**Poisson's ratio and Debye temperature for a set of crystals of two elements**

The table below lists the Poisson's ratio and Debye temperature of 15 crystals of two elements, all calculated with WC in Quantum ESPRESSO.

\begin{tabular}{lrrr}
\hline
crystal & structure & Poisson's ratio & elastic Debye temperature (K) \\
\hline
HgS & zinc blende & 0.38 & 161.2 \\
PbSe & rock salt & 0.27 & 206.8 \\
Au2O & Pn-3m & 0.49 & 55.5 \\
TiZn3 & Cu3Au type & 0.31 & 365.4 \\
SiO2 & P3\_121 & 0.04 & 535.4 \\
YSb & rock salt & 0.26 & 270.4 \\
ZnSe & zinc blende & 0.31 & 272.8 \\
CsCl & rock salt & 0.30 & 133.5 \\
KCl & rock salt & 0.26 & 231.0 \\
ScN & rock salt & 0.19 & 906.2 \\
HgSe & zinc blende & 0.38 & 143.9 \\
InN & rock salt & 0.26 & 496.4 \\
LaMg & CsCl type & 0.26 & 231.1 \\
GeSe & rock salt & 0.21 & 344.4 \\
TiPd3 & Cu3Au type & 0.29 & 422.1 \\
\hline
\end{tabular}

Au2O has the highest Poisson's ratio in the table at 0.49, while SiO2 has the lowest at 0.04. The Poisson's ratio and the Debye temperature broadly run against each other here: where the first is higher, the second is usually lower. This does not hold for TiZn3 and KCl: the Poisson's ratio of TiZn3 is higher (0.31 compared with 0.26), but its Debye temperature is higher, 365.4 K against 231.0 K.